Table of density of states near the Fermi level, formation energy and lattice parameter a for crystals of space group C2/m that contain palladium

This entry covers 10 crystals of space group C2/m that contain palladium. Their density of states near the Fermi level, formation energy and lattice parameter a come from LDA calculations run in SIESTA. The column for the mean atomic mass is taken from the formula rather than from the calculations. Keep in mind that these calculations say nothing about whether each crystal can be made. Some are known only from calculations.

```
crystal	DOS within 0.2 eV of the Fermi level (states/eV per atom)	formation energy (eV/atom)	mean atomic mass (u)	a (Å)
Nb2PdS6	0.16	-1.102	53.8	11.50
FeHgPd2O4	0.60	-0.874	66.7	11.94
CoHgPd2O4	0.49	-0.797	67.0	11.83
NiHgPd2O4	0.45	-0.706	67.0	11.84
PdPtS2	0.53	-0.408	91.4	12.30
PdSb2S6	0.26	-0.301	60.3	10.30
PdPtTe2	0.52	-0.230	139.2	13.07
PdAs2S6	0.25	-0.220	49.8	10.41
PdPtSe2	0.56	-0.210	114.9	12.67
MnCoPd2	1.15	0.154	81.7	8.59
```

Crystals with a larger lattice parameter a mostly have a higher mean atomic mass as well. Nb2PdS6 does not fit this tendency. Its lattice parameter a is larger than that of MnCoPd2 (11.50 Å against 8.59 Å), yet its mean atomic mass is lower (53.8 u against 81.7 u). Of all the crystals listed, PdPtTe2 comes out with the largest lattice parameter a (13.07 Å), while MnCoPd2 has the smallest (8.59 Å).